In the table below, 7 point defects in crystals that contain tantalum are listed together with their distance to the site's neighbours and density of states near the Fermi level, which were calculated with LDA using Quantum ESPRESSO 7.5.

```
crystal	crystal structure	defect	mean distance to neighbours (Å)	DOS within 0.4 eV of the Fermi level (states/eV per atom)
TiTaNbC3	I4mm	W-doped, cell of 30 atoms	2.17	0.32
ZrTa5C6	P-3m1	16.7% B	2.25	0.31
TaNbN2	P-3m1	16.7% O	2.27	0.33
HfTaC2	R-3m	25% N	2.24	0.29
TaV2N3	P-6m2	8.33% O	2.08	0.16
TaSe2	CdI2 type	25% P, −3% biaxial strain in the (0001) plane	2.44	0.43
TaS2	–	25% In, sheet	2.55	0.35
```

As a rule, the crystals with the larger distance to the site's neighbours are also those with the higher density of states near the Fermi level. ZrTa5C6 with 16.7% B and W-doped TiTaNbC3 run against this tendency. Although ZrTa5C6 with 16.7% B has the larger distance to the site's neighbours (2.25 Å, compared with 2.17 Å for W-doped TiTaNbC3), its density of states near the Fermi level of 0.31 states/eV per atom is lower than the 0.32 states/eV per atom of W-doped TiTaNbC3. The smallest distance to the site's neighbours is obtained for TaV2N3 with 8.33% O, with 2.08 Å, and the largest for TaS2 with 25% In, with 2.55 Å.